Density and mean nearest-neighbour distance of crystals that contain potassium

For 9 crystals that contain potassium, the table gives density and mean nearest-neighbour distance. The values come from CHGNet 0.3.0+D3(BJ) calculations that I run in the chgnet package. The mean atomic mass is not a calculated result. It follows from the formula alone.

\begin{tabular}{lrrr}
\hline
crystal & mean atomic mass (u) & density (g/cm³) & mean nearest-neighbour distance (Å) \\
\hline
KCl (rock salt) & 37.3 & 2.0 & 3.135 \\
K2PtI6 (P4/mnc) & 115.0 & 5.4 & 2.904 \\
K2AgBiCl6 (Fm-3m) & 60.8 & 3.4 & 2.859 \\
KYS2 (R-3m) & 48.0 & 3.2 & 2.852 \\
K2PtBr6 (P4/mnc) & 83.6 & 4.8 & 2.708 \\
KCdF3 (cubic perovskite) & 41.7 & 4.0 & 2.400 \\
KNiF3 (cubic perovskite) & 31.0 & 3.9 & 2.181 \\
KNbO3 (P4mm) & 36.0 & 4.5 & 2.111 \\
K6Si2O7 (P2\_1/c) & 26.9 & 2.6 & 2.062 \\
\hline
\end{tabular}

On the whole, the mean atomic mass rises with the mean nearest-neighbour distance: where the mean nearest-neighbour distance is larger, the mean atomic mass tends to be higher too. Compare KCl with K2PtBr6. The mean nearest-neighbour distance is 3.135 Å for KCl and 2.708 Å for K2PtBr6. The mean atomic mass is 37.3 u and 83.6 u. So KCl has the larger mean nearest-neighbour distance and yet the lower mean atomic mass. The mean nearest-neighbour distance is largest for KCl, at 3.135 Å, and smallest for K6Si2O7, at 2.062 Å.